Set: 14 crystals that contain titanium. Quantities: volume per atom and density. Source: PBE calculations in the unnamed plane-wave code. The column of mean atomic mass needs no calculation. The formula fixes it.

```json
[
  {"crystal": "Ti2H", "structure": "P6_3/mmc", "volume per atom (Å³)": 12.0, "density (g/cm³)": 4.459, "mean atomic mass (u)": 32},
  {"crystal": "TiSi2", "structure": "C2/m", "volume per atom (Å³)": 14.8, "density (g/cm³)": 3.882, "mean atomic mass (u)": 35},
  {"crystal": "TiSi", "structure": "Cmmm", "volume per atom (Å³)": 14.6, "density (g/cm³)": 4.310, "mean atomic mass (u)": 38},
  {"crystal": "TiAl3Ni2", "structure": "P4/mmm", "volume per atom (Å³)": 13.5, "density (g/cm³)": 5.060, "mean atomic mass (u)": 41},
  {"crystal": "TiNi3Si4", "structure": "Pmm2", "volume per atom (Å³)": 12.9, "density (g/cm³)": 5.424, "mean atomic mass (u)": 42},
  {"crystal": "Zr3TiC4", "structure": "Pmmm", "volume per atom (Å³)": 12.4, "density (g/cm³)": 6.193, "mean atomic mass (u)": 46},
  {"crystal": "TiNi3C", "structure": "P4mm", "volume per atom (Å³)": 11.0, "density (g/cm³)": 7.130, "mean atomic mass (u)": 47},
  {"crystal": "TiCo", "structure": "P6/mmm", "volume per atom (Å³)": 13.9, "density (g/cm³)": 6.399, "mean atomic mass (u)": 53},
  {"crystal": "TiCo", "structure": "P4/mmm", "volume per atom (Å³)": 13.1, "density (g/cm³)": 6.759, "mean atomic mass (u)": 53},
  {"crystal": "TiGe", "structure": "Fd-3m", "volume per atom (Å³)": 16.8, "density (g/cm³)": 5.955, "mean atomic mass (u)": 60},
  {"crystal": "TiTa5N6", "structure": "P4/mmm", "volume per atom (Å³)": 10.6, "density (g/cm³)": 13.518, "mean atomic mass (u)": 86},
  {"crystal": "TiTe", "structure": "zinc blende", "volume per atom (Å³)": 30.5, "density (g/cm³)": 4.773, "mean atomic mass (u)": 88},
  {"crystal": "Hf3TiO3", "structure": "P4/mmm", "volume per atom (Å³)": 19.3, "density (g/cm³)": 7.759, "mean atomic mass (u)": 90},
  {"crystal": "TiOs3", "structure": "Fm-3m", "volume per atom (Å³)": 14.8, "density (g/cm³)": 17.329, "mean atomic mass (u)": 155}
]
```

A higher mean atomic mass usually goes with a higher density in this table. Not all pairs follow the trend. TiTe has a higher mean atomic mass than TiNi3C (88 u vs. 47 u). Its density is lower, though: 4.773 g/cm³ vs. 7.130 g/cm³. TiTe is less dense than TiNi3C, although its atoms are heavier. The reason is volume. The volume per atom of TiTe is 30.5 Å³. For TiNi3C it is 11.0 Å³. Density is mass over volume per atom. Of all entries, TiOs3 shows the highest density, 17.329 g/cm³. At the other end is TiSi2, with 3.882 g/cm³. The volumes here come from PBE. They are usually slightly larger than measured, so the densities are slightly low.